Table of density of states near the Fermi level and net spin moment per atom for crystals that contain tin

All 7 crystals that contain tin in the table were run through FLEUR with PBEsol to obtain their density of states near the Fermi level and net spin moment per atom. Structures were relaxed beforehand with r2SCAN.

| crystal | structure | DOS within 0.2 eV of the Fermi level (states/eV per atom) | net moment per atom (μB) |
|---|---|---|---|
| MnPtSn | P4_2/mmc | 0.496 | 1.42 |
| MnPd2Sn | Heusler | 0.464 | 1.04 |
| MnPt2Sn | Heusler | 0.512 | 1.03 |
| Sr2FeSnO6 | Fm-3m | 0.385 | 0.37 |
| TiSnH6 | Fm-3m | 0.817 | 0.24 |
| CoCu2Sn | Heusler | 0.829 | 0.23 |
| Sr2RuSnO6 | I4/m | 0.409 | 0.20 |

Knowing the net spin moment per atom of a crystal here says little about its density of states near the Fermi level. CoCu2Sn has the highest density of states near the Fermi level of the set, 0.829 states/eV per atom, while the lowest density of states near the Fermi level is that of Sr2FeSnO6, 0.385 states/eV per atom.